The table lists the surface energy and mean nearest-neighbour distance of 13 films with (110) faces. All values were calculated with PBEsol in VASP 6.6.1.

\begin{tabular}{lrrrr}
\hline
crystal & crystal structure & film & surface energy (J/m²) & mean nearest-neighbour distance (Å) \\
\hline
NiSi(110) & P2\_13 & 9.5 Å & 1.27 & 2.2954 \\
Sc2Si2O7(110) & C2/m & 10.2 Å & 0.95 & 1.7121 \\
SmCd(110) & CsCl type & 5.4 Å & 0.78 & 3.1898 \\
ScS(110) & rock salt & 14.6 Å & 1.14 & 2.5379 \\
NaC(110) & I4\_1/acd & 7.1 Å & 0.47 & 1.8886 \\
TiCrN2(110) & P4/mmm & 4.2 Å & 1.35 & 1.9716 \\
InP(110) & zinc blende & 6.2 Å & 0.73 & 2.5285 \\
LiPd2Ge(110) & Heusler & 4.2 Å & 0.98 & 2.5874 \\
FeCo2Pt(110) & Pmmm & 8.4 Å & 2.15 & 2.4546 \\
Al2FeIr(110) & Heusler & 4.1 Å & 2.29 & 2.5698 \\
MnFeCo2(110) & P4mm & 3.4 Å & 2.97 & 2.3885 \\
Au(110) & bcc & 4.6 Å & 1.06 & 2.8036 \\
TiTaAl2(110) & Pmmm & 6.9 Å & 2.01 & 2.7353 \\
\hline
\end{tabular}

The highest surface energy belongs to MnFeCo2(110), at 2.97 J/m². The lowest surface energy belongs to NaC(110), at 0.47 J/m². Sorting by mean nearest-neighbour distance gives no clear order in the surface energy. For the 3 crystals that contain iron, the surface energy averages 2.47 J/m². The remaining crystals average 1.07 J/m².